**Debye temperature, Young's modulus and minimum optical phonon frequency of crystals that contain cadmium**

We ran PET-MAD-S 1.6 calculations in UPET 0.3.1 for 12 crystals that contain cadmium and report their Debye temperature, Young's modulus and minimum optical phonon frequency in the following table.

| crystal | structure | elastic Debye temperature (K) | Young's modulus (GPa) | min. optical phonon at Γ (cm⁻¹) |
|---|---|---|---|---|
| Cd4HgTe5 | R3m | 123.6 | 24 | 10.99 |
| Cd2Hg5S7 | R3m | 152.8 | 33 | 14.07 |
| Cd7Te5SeS | Cm | 159.3 | 35 | 23.46 |
| ZnCd4Te5 | R3m | 159.5 | 36 | 18.18 |
| ZnCdAsI | R3m | 164.3 | 32 | 44.03 |
| ZnCd5TeSe5 | Cm | 189.6 | 45 | 31.92 |
| CdCu2SiTe4 | Aem2 | 191.9 | 47 | 32.24 |
| Zn5Cd2Te7 | R3m | 201.2 | 52 | 19.85 |
| Cd2PbSe3 | P-3m1 | 216.4 | 70 | 46.37 |
| Zn3Cd2TeSe4 | Imm2 | 224.1 | 58 | 33.38 |
| CdZnS2 | Pmc2_1 | 264.6 | 60 | 45.66 |
| ZnCdPF | P-6m2 | 300.7 | 77 | 56.09 |

At the top of the range in Debye temperature sits ZnCdPF with 300.7 K, and at the bottom Cd4HgTe5 with 123.6 K. As a rule, the Young's modulus tends to be higher where the Debye temperature is higher. Against the tendency, the Young's modulus of ZnCdAsI is lower than that of Cd7Te5SeS (32 GPa against 35 GPa), even though ZnCdAsI has the higher Debye temperature (164.3 K against 159.3 K). Splitting the table helps here: 7 crystals contain zinc, with a mean Debye temperature of 214.9 K, while the other crystals average 168.8 K.